**Calculated Young's modulus, band gap and mean nearest-neighbour distance of crystals of space group R3m**

Below are the Young's modulus, band gap and mean nearest-neighbour distance of 17 crystals of space group R3m. None of these numbers comes from experiment. They were all calculated in Quantum ESPRESSO at the PBE level.

```
crystal    Young's modulus (GPa)  band gap (eV)  mean nearest-neighbour distance (Å)
Ca2ClF3                       55          5.939                               2.3795
BaTiO3                        97          2.618                               2.0545
KNbO3                         83          2.458                               2.0714
KScPBr                        46          2.122                               2.8468
CsScPBr                       41          1.811                               2.9210
AlInP2                        97          1.404                               2.4261
Al2GaInP4                    108          1.234                               2.3983
ZnSiN2                       229          0.627                               1.7891
GeTe                          57          0.528                               2.8488
GeS                           63          0.516                               2.5526
GeSe                          59          0.495                               2.6707
B2PN                         426          0.345                               1.6938
CuAgCl2                       16          0.310                               2.3899
V2MnCoBi2                     85          0.258                               2.4981
MgGeN2                       174          0.168                               1.8934
V2MnCoAs2                    214          0.168                               2.3613
Cd2TeSe                       37          0.156                               2.7323
```

For B2PN the Young's modulus is 426 GPa. No crystal in the table goes above that. For CuAgCl2 it is 16 GPa, and none goes below. Now compare mean nearest-neighbour distance and Young's modulus. Crystals with a larger mean nearest-neighbour distance mostly have a lower Young's modulus. This is a tendency, not a strict rule. Not every pair follows the trend. For GeTe the mean nearest-neighbour distance is 2.8488 Å and the Young's modulus is 57 GPa. For CuAgCl2 they are 2.3899 Å and 16 GPa. So GeTe has the larger mean nearest-neighbour distance, but its Young's modulus is higher. The mean nearest-neighbour distance of CuAgCl2 is 2.3899 Å. That of V2MnCoAs2 is 2.3613 Å, almost the same. The Young's modulus values are 16 GPa and 214 GPa. These differ clearly. The values GeS 63 GPa, GeSe 59 GPa, GeTe 57 GPa form a clean series. Only one element changes, from group member to group member. The Young's modulus goes down at every step. The mean Young's modulus is 276 GPa for the 3 crystals that contain nitrogen. It is 76 GPa for the others in the table.